For 12 boron-doped crystals, the maximum gap near the Fermi level, distance to the site's neighbours and change in volume per atom were calculated with PBEsol, using GPAW, and the results are collected in the following table.

| crystal | crystal structure | defect | max. gap near the Fermi level (eV) | mean distance to neighbours (Å) | change in volume (%) |
|---|---|---|---|---|---|
| C | diamond | B-doped, cell of 54 atoms | 3.81 | 1.58 | 0.6 |
| Cs2SiF6 | Fm-3m | B-doped, cell of 36 atoms | 6.66 | 1.61 | −1.1 |
| SiC | wurtzite | B-doped, −0.75% biaxial strain in the (0001) plane, cell of 36 atoms | 1.98 | 1.74 | −0.6 |
| SiO2 | I4_1/amd | B-doped, cell of 30 atoms | 5.68 | 1.81 | −0.8 |
| Hf2Si3C5 | P3m1 | B-doped, cell of 30 atoms | 0.81 | 2.04 | 1.4 |
| Si | P6_3/mmc | B-doped, cell of 36 atoms | 0.24 | 2.06 | −2.6 |
| Si5Ge3 | Pm | B-doped, cell of 32 atoms | 0.24 | 2.08 | −3.0 |
| Si5Ge7 | P3m1 | B-doped, cell of 36 atoms | 0.37 | 2.09 | −2.5 |
| Si4Ge | R-3m | B-doped, cell of 30 atoms | 0.36 | 2.10 | −2.8 |
| SiGe3 | P-4m2 | B-doped, cell of 32 atoms | 0.24 | 2.13 | −2.7 |
| SiGe5 | C222_1 | B-doped, cell of 24 atoms | 0.25 | 2.13 | −3.6 |
| Ga3AlAs4 | P-43m | B-doped, cell of 32 atoms | 0.77 | 2.14 | −3.0 |

Crystals with a larger distance to the site's neighbours are generally found to have a smaller change in volume per atom, although the trend is not followed in every case. If B-doped Hf2Si3C5 is compared with B-doped Cs2SiF6, the tendency is seen to be reversed. The distance to the site's neighbours of B-doped Hf2Si3C5 (2.04 Å) is larger than that of B-doped Cs2SiF6 (1.61 Å), whereas its change in volume per atom (1.4 %) is larger than that of B-doped Cs2SiF6 (−1.1 %).